The table lists the Fermi velocity, formation energy and mean nearest-neighbour distance of 9 crystals that contain niobium, calculated with vdW-DF in SIESTA. The mean atomic mass is not a calculated result. It follows from the formula.

| crystal | mean Fermi velocity (×10⁵ m/s) | formation energy (eV/atom) | mean nearest-neighbour distance (Å) | mean atomic mass (u) |
|---|---|---|---|---|
| NbW (Cmme) | 5.9 | −0.0402 | 2.784 | 138 |
| TaNb (P2_1/m) | 4.0 | −0.0003 | 2.869 | 137 |
| NbCrCN (R3m) | 4.4 | −0.6450 | 2.128 | 43 |
| NbRe (Cmme) | 4.8 | −0.0225 | 2.742 | 140 |
| NbWCN (R3m) | 5.7 | −0.4616 | 2.182 | 76 |
| ZrNbC2 (P4/mmm) | 6.4 | −0.8502 | 2.310 | 52 |
| TiNbCN (R3m) | 5.8 | −1.2409 | 2.188 | 42 |
| NbMoCN (R3m) | 4.8 | −0.5712 | 2.169 | 54 |
| HfNbC2 (P4/mmm) | 6.7 | −0.8869 | 2.296 | 74 |

The highest formation energy belongs to TaNb, at −0.0003 eV/atom. The lowest belongs to TiNbCN, at −1.2409 eV/atom. Crystals with a higher formation energy mostly have a higher mean atomic mass as well. This does not hold for NbCrCN and HfNbC2. The formation energy of NbCrCN, −0.6450 eV/atom, exceeds the −0.8869 eV/atom of HfNbC2, but the mean atomic mass of NbCrCN is lower: 43 u against 74 u. Down the group, the formation energy rises throughout: NbCrCN −0.6450 eV/atom, NbMoCN −0.5712 eV/atom, NbWCN −0.4616 eV/atom.